### Table of band gaps for crystals that contain bismuth

For 8 crystals that contain bismuth, band gaps were computed at the PBEsol level with FLEUR, as listed below. The mean atomic mass is not a calculated result. It follows from the formula.

| crystal | structure | band gap (eV) | mean atomic mass (u) |
|---|---|---|---|
| YBi2 | Cmce | 0.000 | 169 |
| Ni3Sn2Bi2 | C2/m | 0.000 | 119 |
| BiSbSe3 | C2/m | 0.000 | 114 |
| SrMg2Bi2 | P-3m1 | 0.513 | 111 |
| RuBiO3 | R3m | 0.000 | 72 |
| Sc2GaBiN4 | C2/m | 1.122 | 53 |
| Li2BiSbO6 | R3 | 1.149 | 44 |
| LiBiF6 | R-3 | 2.903 | 41 |

Where the band gap is larger, the mean atomic mass is usually lower. Compare SrMg2Bi2 with RuBiO3: band gap 0.513 eV and 0.000 eV, mean atomic mass 111 u and 72 u. Here the larger band gap comes with the higher mean atomic mass.